Exercise on point defects in crystals that contain rubidium: maximum gap near the Fermi level, change in volume per atom and distance to the site's neighbours

We start from 10 point defects in crystals that contain rubidium. For each of them the table gives the maximum gap near the Fermi level, change in volume per atom and distance to the site's neighbours, calculated at the PBE level with the unnamed code.

| crystal | crystal structure | defect | max. gap near the Fermi level (eV) | change in volume (%) | mean distance to neighbours (Å) |
|---|---|---|---|---|---|
| Cs2RbF3 | Fmmm | Se-doped, −1.2% biaxial strain in the (110) plane, cell of 30 atoms | 3.365 | 3.4 | 3.310 |
| Rb2MnS2 | Ibam | Au-doped, cell of 30 atoms | 0.924 | 2.6 | 2.788 |
| Rb5CuSe3 | P-62m | Te-doped, cell of 27 atoms | 0.373 | 2.0 | 2.690 |
| Cs2Rb2BrCl3 | Pmm2 | 8.33% Te, +0.8% biaxial strain in the (100) plane | 2.976 | 1.4 | 3.976 |
| RbLuSO | R3m | Cl-doped, cell of 28 atoms | 2.075 | 1.3 | 2.799 |
| Rb4Ni3Pd3S8 | C2 | Al-doped, cell of 36 atoms | 0.591 | 1.1 | 2.308 |
| RbScO2 | P6_3/mmc | Pb-doped, −4.5% biaxial strain in the (0001) plane, cell of 32 atoms | 1.417 | 1.0 | 2.305 |
| RbNaH2O2 | Pm | Ba-doped, cell of 36 atoms | 2.490 | 0.8 | 3.084 |
| RbCa2AsSe | I-4m2 | P-doped, cell of 25 atoms | 0.241 | 0.0 | 2.756 |
| Rb2NiTe2 | Immm | P-doped, cell of 35 atoms | 0.274 | -1.0 | 2.220 |

No crystal in the table exceeds Se-doped Cs2RbF3 in maximum gap near the Fermi level (3.365 eV), and none falls below P-doped RbCa2AsSe (0.241 eV). In most cases, the crystal with the larger distance to the site's neighbours also has the larger maximum gap near the Fermi level. A counterexample is found in P-doped RbCa2AsSe and Pb-doped RbScO2: 2.756 Å against 2.305 Å in distance to the site's neighbours, so P-doped RbCa2AsSe has the larger distance to the site's neighbours, but 0.241 eV against 1.417 eV in maximum gap near the Fermi level, so its maximum gap near the Fermi level is smaller. With a distance to the site's neighbours of 2.799 Å and 2.756 Å, Cl-doped RbLuSO and P-doped RbCa2AsSe are almost alike in this respect. Their maximum gap near the Fermi level is not: 2.075 eV against 0.241 eV.